### Computed electron affinity and band gap, films that contain oxygen

The table gives electron affinity and band gap for 16 films that contain oxygen, calculated with PBE in GPAW 26.7.0. Geometries come from an earlier relaxation with PBEsol.

| crystal | crystal structure | film | electron affinity (eV) | band gap (eV) |
|---|---|---|---|---|
| Hf2SO3(001) | – | 10 Å, S at the surface | 4.33 | 2.5 |
| GeSnO4(001) | P-42_1m | 6.1 Å | 6.44 | 1.4 |
| RbSO2F(001) | P2_1/m | 20.4 Å | 1.99 | 4.0 |
| ScAlO3(11-20) | R3c | 7.6 Å | 2.94 | 3.7 |
| YNbO4(001) | P2/c | 10.5 Å | 3.67 | 3.5 |
| BaO(001) | rock salt | 16.8 Å | 1.00 | 2.1 |
| ZrO2(001) | I4_1/amd | 8.0 Å | 2.62 | 3.3 |
| In2O3(0001) | R-3c | 7.3 Å | 5.17 | 1.7 |
| SiO2(001) | rutile | 5.4 Å | 3.54 | 4.4 |
| TiSnO4(010) | Cmmm | 10.0 Å | 5.46 | 1.7 |
| Cd2As2O7(110) | C2/m | 16.4 Å | 5.26 | 1.8 |
| SnO2(0001) | P3_221 | 6.3 Å | 6.28 | 1.4 |
| Li2GeO3(110) | Cmc2_1 | 14.3 Å | 2.49 | 3.5 |
| CO2(0001) | P3_221 | 4.6 Å | 3.33 | 5.5 |
| MgZn3O4(11-20) | P3m1 | 8.1 Å | 4.19 | 1.7 |
| ZnO(100) | P4_2/mnm | 5.5 Å | 3.95 | 1.4 |

As a rule, though with exceptions, a crystal with a larger electron affinity here has a smaller band gap. Not every pair follows the tendency. SiO2(001) has a larger electron affinity than BaO(001) (3.54 eV and 1.00 eV), but its band gap is larger (4.4 eV and 2.1 eV).